Computed values of the shear modulus, density and maximum zone-centre phonon frequency without LO shift are given for 12 crystals of four elements. We used PET-MAD-S 1.6 within UPET 0.3.1.

| crystal | shear modulus (GPa) | density (g/cm³) | max. phonon at Γ, no LO shift (cm⁻¹) |
|---|---|---|---|
| Zr2NbMo2C5 (I4/mmm) | 133.0 | 7.58 | 660.39 |
| TiRuWC (P-6m2) | 103.4 | 11.33 | 667.21 |
| HfTiSi2Ge2 (F222) | 84.5 | 7.43 | 356.52 |
| AlGaIn4N6 (Cm) | 73.2 | 6.39 | 668.72 |
| Ta2PN2Cl (Pc) | 61.9 | 8.85 | 708.31 |
| Ca3Zr3In2N2 (P-4m2) | 58.6 | 5.34 | 514.13 |
| Al6SbAs3P2 (Cm) | 39.4 | 3.41 | 396.60 |
| Al2GaBSb4 (P3m1) | 33.9 | 4.88 | 534.42 |
| BaIn2AgIr (I4mm) | 21.2 | 8.82 | 161.64 |
| In3Ag3BiSb (Pm) | 11.3 | 8.43 | 165.49 |
| Na2CuSbI6 (P4/m) | 6.8 | 4.51 | 137.34 |
| In3BiAs3P (Amm2) | 6.2 | 5.64 | 273.40 |

The shear modulus spans from 6.2 GPa for In3BiAs3P to 133.0 GPa for Zr2NbMo2C5. Crystals with a higher maximum zone-centre phonon frequency without LO shift tend to have a higher shear modulus. The trend is not strict.

The trend does not hold for Ta2PN2Cl and Zr2NbMo2C5. Ta2PN2Cl has a maximum zone-centre phonon frequency without LO shift of 708.31 cm⁻¹, which is higher than the 660.39 cm⁻¹ of Zr2NbMo2C5. Its shear modulus of 61.9 GPa is still lower than the 133.0 GPa of Zr2NbMo2C5. We separate the 4 crystals that contain antimony from the rest. Their mean shear modulus is 22.8 GPa, against 67.8 GPa for the others. Zr2NbMo2C5 and AlGaIn4N6 nearly match in maximum zone-centre phonon frequency without LO shift (660.39 cm⁻¹ against 668.72 cm⁻¹). In shear modulus they differ clearly (133.0 GPa against 73.2 GPa).